# Computed mean nearest-neighbour distance, lattice parameter c, density and Fermi velocity for crystals of space group P4/mmm that contain indium

For this numerical experiment the mean nearest-neighbour distance, lattice parameter c, density and Fermi velocity of 6 crystals of space group P4/mmm that contain indium were calculated with PW91, using SIESTA 5.4.2, and the results are collected in the following table.

| crystal | mean nearest-neighbour distance (Å) | c (Å) | density (g/cm³) | mean Fermi velocity (×10⁵ m/s) |
|---|---|---|---|---|
| InTlSeS | 2.9518 | 5.90 | 6.851 | 6.9 |
| LuIn2Si | 3.0313 | 4.83 | 8.102 | 7.4 |
| LuIn2Ge | 3.0655 | 4.88 | 8.638 | 7.5 |
| LuGaIn2 | 3.1517 | 4.57 | 8.669 | 7.6 |
| InCu | 2.8810 | 3.73 | 8.237 | 11.0 |
| InAg | 3.0889 | 4.24 | 8.640 | 12.7 |

The lattice parameter c and the Fermi velocity broadly move in opposite directions, so that crystals whose lattice parameter c is larger usually have a lower Fermi velocity. One pair that departs from this trend is LuIn2Ge and LuIn2Si. Although the lattice parameter c of LuIn2Ge is larger (4.88 Å compared with 4.83 Å), its Fermi velocity of 7.5 ×10⁵ m/s is higher than the 7.4 ×10⁵ m/s found for LuIn2Si. The Fermi velocity of InAg, 12.7 ×10⁵ m/s, is the highest in the set, whereas that of InTlSeS, 6.9 ×10⁵ m/s, is the lowest.